For 8 crystals of space group P4/nmm we have calculated the effective electron mass and band gap with WC, and the runs were done in FLEUR. The results are tabulated below. These runs used structures relaxed previously with PBEsol.

| crystal | electron mass (mₑ) | band gap (eV) |
|---|---|---|
| KLiS | 0.340 | 3.2 |
| NaLiS | 0.310 | 3.1 |
| CsKS | 0.298 | 2.4 |
| SrBrF | 0.505 | 5.0 |
| RbLiS | 0.314 | 2.9 |
| KCdP | 0.108 | 0.6 |
| BaAgTeF | 0.251 | 1.6 |
| KLiTe | 0.238 | 2.5 |

The largest effective electron mass in the table belongs to SrBrF (0.505 mₑ), and the smallest to KCdP (0.108 mₑ). Band gap and effective electron mass broadly go together here: a larger band gap usually comes with a larger effective electron mass. NaLiS goes against this: its band gap is larger than that of RbLiS (3.1 eV against 2.9 eV), yet its effective electron mass is smaller (0.310 mₑ against 0.314 mₑ).